The following table gives the maximum zone-centre phonon frequency without LO shift, density and band gap of 11 crystals of space group P3m1 that contain sulfur, as calculated with r2SCAN in GPAW.

\begin{tabular}{lrrr}
\hline
crystal & max. phonon at Γ, no LO shift (cm⁻¹) & density (g/cm³) & band gap (eV) \\
\hline
MgCuSeS & 373 & 3.8 & 0.000 \\
Mg3HgSe2S2 & 366 & 4.1 & 1.609 \\
MgHg2S3 & 347 & 5.8 & 0.666 \\
Zn3CdTeS3 & 336 & 4.8 & 0.687 \\
Zn3HgSe2S2 & 335 & 5.7 & 1.213 \\
Zn2HgTe2S & 302 & 6.2 & 0.000 \\
CdHg3TeS3 & 276 & 6.9 & 0.000 \\
Hg3TeS2 & 267 & 7.5 & 0.000 \\
Hg3TeSeS & 238 & 7.6 & 0.000 \\
Pb4TeSeS2 & 220 & 6.1 & 1.322 \\
HgPbSeS & 193 & 6.7 & 0.778 \\
\hline
\end{tabular}

In most cases, a higher maximum zone-centre phonon frequency without LO shift was accompanied by a lower density. This did not hold for CdHg3TeS3 and Pb4TeSeS2. The maximum zone-centre phonon frequency without LO shift of CdHg3TeS3, 276 cm⁻¹, exceeded that of Pb4TeSeS2, 220 cm⁻¹, but the density of CdHg3TeS3 was higher, at 6.9 g/cm³ against 6.1 g/cm³. Of the crystals in the table, MgCuSeS had the highest maximum zone-centre phonon frequency without LO shift, at 373 cm⁻¹, and HgPbSeS the lowest, at 193 cm⁻¹.

The calculations themselves did not show that all the crystals were attainable, and some were known only as theoretical structures.